# Calculated mean nearest-neighbour distance, density and formation energy for crystals of two elements

The mean nearest-neighbour distance, density and formation energy in the following table were computed in VASP 6.6.1 with vdW-DF2, for 8 crystals of two elements.

```
crystal	structure	mean nearest-neighbour distance (Å)	density (g/cm³)	formation energy (eV/atom)
Al2O3	C2/m	1.82	3.409	-3.445
Al2O3	Cmc2_1	1.75	2.454	-3.442
Al2O3	R-3c	1.89	3.755	-3.408
CO2	Pa-3	1.18	1.689	-1.542
HgCl2	Pnma	2.39	5.050	-0.673
Mg2Si	antifluorite	2.77	1.944	-0.193
Be2Si	antifluorite	2.30	2.038	0.286
Se2C	Pa-3	1.73	2.837	0.506
```

The formation energy ranges from -3.445 eV/atom for Al2O3 (C2/m) to 0.506 eV/atom for Se2C. The formation energy does not follow the density in any obvious pattern here.